We have now completed OFR2 calculations in VASP for 13 crystals of space group I4/mmm, and the table below gives the resulting density of states near the Fermi level and formation energy for each of them.

| crystal | DOS within 0.2 eV of the Fermi level (states/eV per atom) | formation energy (eV/atom) |
|---|---|---|
| Nb7V | 1.56 | 0.024 |
| TaNb7 | 1.50 | −0.005 |
| Nb7Mo | 1.30 | −0.032 |
| Nb7W | 1.28 | −0.017 |
| V2Ga | 0.90 | −0.227 |
| TiAl4Cu | 0.88 | −0.029 |
| V2Al | 0.88 | −0.206 |
| Ta2Cu3 | 0.80 | 0.110 |
| Ta2Ag3 | 0.74 | 0.301 |
| V2In | 0.68 | 0.002 |
| V2Sn | 0.66 | −0.088 |
| Al4CuMo | 0.16 | −0.213 |
| Al4CuW | 0.15 | −0.143 |

Of all the entries, Nb7V shows the highest density of states near the Fermi level, namely 1.56 states/eV per atom, and Al4CuW the lowest, namely 0.15 states/eV per atom. Knowing the formation energy of a crystal in this table tells us little about its density of states near the Fermi level. The values V2Al 0.88 states/eV per atom, V2Ga 0.90 states/eV per atom, V2In 0.68 states/eV per atom, where one element is replaced by the next one down its group, show no steady trend in the density of states near the Fermi level. If we group together the 4 crystals that contain niobium, their mean density of states near the Fermi level comes to 1.41 states/eV per atom, while the other crystals average 0.65 states/eV per atom.